**Crystals of four elements: densities of states near the Fermi level**

The following table contains the densities of states near the Fermi level of 14 crystals of four elements. None of the values are measured. They were obtained from calculations with PBE in SIESTA. The mean atomic mass needs no calculation, since it is determined by the formula of each crystal.

| crystal | structure | mean atomic mass (u) | DOS within 0.2 eV of the Fermi level (states/eV per atom) |
|---|---|---|---|
| NiPt3Si2Ge2 | Pm | 105.67 | 0.29 |
| PdIr3Si3Ge | Pm | 105.00 | 0.24 |
| CoCu4AgSn2 | R3m | 82.30 | 0.51 |
| Al2GaBSb4 | P3m1 | 77.69 | 0.04 |
| Hf2NbVSi4 | Pmmm | 76.65 | 0.56 |
| SrTiRu2Si2 | P4mm | 65.63 | 0.67 |
| NbNiRuSi2 | I-4m2 | 61.77 | 0.57 |
| GaCuSeS | P3m1 | 61.08 | 0.23 |
| Co2Pd2Si3Ge | Pm | 60.95 | 0.36 |
| Zr2HfTiN4 | I-4m2 | 58.10 | 0.37 |
| CoNiPtSi6 | Imm2 | 53.47 | 0.18 |
| KLaNb2O6 | P4/mmm | 45.98 | 0.29 |
| TiCoNiSi6 | P3m1 | 37.11 | 0.27 |
| Al2B2SbN3 | Amm2 | 29.92 | 0.18 |

In this table, the mean atomic mass and the density of states near the Fermi level show no clear relation to each other. A similar mean atomic mass does not guarantee a similar density of states near the Fermi level. For NbNiRuSi2 the two values are 61.77 u and 0.57 states/eV per atom, and for GaCuSeS they are 61.08 u and 0.23 states/eV per atom. Of all the entries, Al2GaBSb4 shows the lowest density of states near the Fermi level and SrTiRu2Si2 the highest, with values of 0.04 states/eV per atom and 0.67 states/eV per atom respectively. Averaged over the 3 crystals that contain niobium, the density of states near the Fermi level is 0.47 states/eV per atom. For the remaining crystals the mean is 0.30 states/eV per atom.

Calculations of this kind do not show whether all of these crystals can be made, and some of them exist only on paper.